Computed work function and surface energy for films with (111) faces

For 12 films with (111) faces, we calculated the work function and surface energy with r2SCAN, using GPAW. The results are collected in the table below.

<table>
<tr><th>crystal</th><th>crystal structure</th><th>film</th><th>work function (eV)</th><th>surface energy (J/m²)</th></tr>
<tr><td>Cd3Ni(111)</td><td>Cu3Au type</td><td>9.5 Å</td><td>4.33</td><td>0.672</td></tr>
<tr><td>Cr(111)</td><td>bcc</td><td>7.3 Å</td><td>4.27</td><td>3.848</td></tr>
<tr><td>Al3Cu(111)</td><td>Cu3Au type</td><td>4.5 Å</td><td>4.31</td><td>0.873</td></tr>
<tr><td>Pd3Sn(111)</td><td>Cu3Au type</td><td>6.9 Å</td><td>4.71</td><td>1.233</td></tr>
<tr><td>IrSi2(111)</td><td>fluorite</td><td>16.4 Å</td><td>5.09</td><td>1.125</td></tr>
<tr><td>YGa3(111)</td><td>Cu3Au type</td><td>7.3 Å</td><td>3.98</td><td>1.025</td></tr>
<tr><td>SrCa3(111)</td><td>Cu3Au type</td><td>6.4 Å</td><td>2.88</td><td>0.454</td></tr>
<tr><td>Cu3Ag(111)</td><td>Cu3Au type</td><td>6.4 Å</td><td>4.77</td><td>1.325</td></tr>
<tr><td>CuAu3(111)</td><td>Cu3Au type</td><td>6.9 Å</td><td>5.13</td><td>0.955</td></tr>
<tr><td>AgAu3(111)</td><td>Cu3Au type</td><td>9.4 Å</td><td>4.92</td><td>0.883</td></tr>
<tr><td>TiAl3(111)</td><td>Cu3Au type</td><td>4.6 Å</td><td>4.39</td><td>1.359</td></tr>
<tr><td>Ru2P(111)</td><td>antifluorite</td><td>9.5 Å</td><td>4.78</td><td>1.878</td></tr>
</table>

Comparing the work function with the surface energy, no clear trend emerges across these crystals. For Cd3Ni(111) and Cr(111) the work function is nearly the same, 4.33 eV and 4.27 eV, whereas the surface energy differs clearly: 0.672 J/m² for Cd3Ni(111) and 3.848 J/m² for Cr(111). CuAu3(111) has the largest work function in the table, at 5.13 eV, and SrCa3(111) has the smallest work function, at 2.88 eV.